**Point defects in crystals that contain scandium, with calculated maximum atomic spin moment and maximum gap near the Fermi level**

Values of maximum atomic spin moment and maximum gap near the Fermi level for 10 point defects in crystals that contain scandium. They were calculated in VASP with mBJ. Relaxation of the structures was done earlier, with PBE.

| crystal | crystal structure | defect | max. spin moment of an atom (μB) | max. gap near the Fermi level (eV) |
|---|---|---|---|---|
| LuScB2O6 | R-3 | Ti-doped, cell of 40 atoms | 0.91 | 3.1 |
| ScAlO3 | Cm | 25% Ti | 0.83 | 3.0 |
| ScAlGa2O6 | R3 | Ga vacancy (site 1 of 2), cell of 39 atoms | 0.75 | 3.1 |
| ScAl3O6 | R3 | Zr-doped, cell of 40 atoms | 0.70 | 5.4 |
| NaScO2 | R-3m | Sc vacancy, cell of 27 atoms | 0.51 | 3.8 |
| ScAl5N6 | R32 | 8.33% C | 0.35 | 2.7 |
| ScAlN2 | R-3m | Sc vacancy, cell of 27 atoms | 0.34 | 1.3 |
| Sc2GaInN4 | Cmmm | Ga vacancy, cell of 31 atoms | 0.33 | 0.8 |
| CaSc2SnO6 | R3 | Zn-doped, cell of 40 atoms | 0.20 | 4.4 |
| ScPO4 | I-4 | Pb-doped, cell of 24 atoms | 0.18 | 4.1 |

Maximum gap near the Fermi level ranges from 0.8 eV for the Ga vacancy in Sc2GaInN4 to 5.4 eV for Zr-doped ScAl3O6. In this table, maximum atomic spin moment and maximum gap near the Fermi level show no clear relation. Split the table by whether the crystals contain oxygen. The 7 that do have a mean maximum gap near the Fermi level of 3.8 eV. The others average 1.6 eV.